Results for crystals of space group P3m1 that contain nitrogen: effective hole mass, effective electron mass and band gap

For 8 crystals of space group P3m1 that contain nitrogen, the effective hole mass, effective electron mass and band gap were calculated with PBEsol, using SIESTA. The values are collected below. Before these calculations, the structures had been relaxed with PBE.

| crystal | hole mass (mₑ) | electron mass (mₑ) | band gap (eV) |
|---|---|---|---|
| B3P2N | 0.359 | 0.4 | 0.4 |
| ZnSiN2 | 0.594 | 0.2 | 0.7 |
| GaInB2N4 | 0.693 | 0.3 | 1.0 |
| YGa5N6 | 0.607 | 0.2 | 1.5 |
| Y2Al5BN8 | 0.872 | 0.3 | 1.6 |
| ScGa5N6 | 0.527 | 0.2 | 1.9 |
| YAl3Ga2N6 | 0.978 | 0.2 | 2.1 |
| ScAl2BN4 | 0.997 | 0.8 | 2.3 |

The largest band gap in the set belongs to ScAl2BN4 at 2.3 eV, the smallest to B3P2N at 0.4 eV. Sorting by band gap roughly sorts by effective hole mass as well, in the same direction. Compare ScGa5N6 and GaInB2N4: the band gap is 1.9 eV for ScGa5N6 and 1.0 eV for GaInB2N4, while the effective hole mass is 0.527 mₑ and 0.693 mₑ. So here the larger band gap goes with the smaller effective hole mass. The 3 crystals that contain aluminium have a mean band gap of 2.0 eV, the others one of 1.1 eV.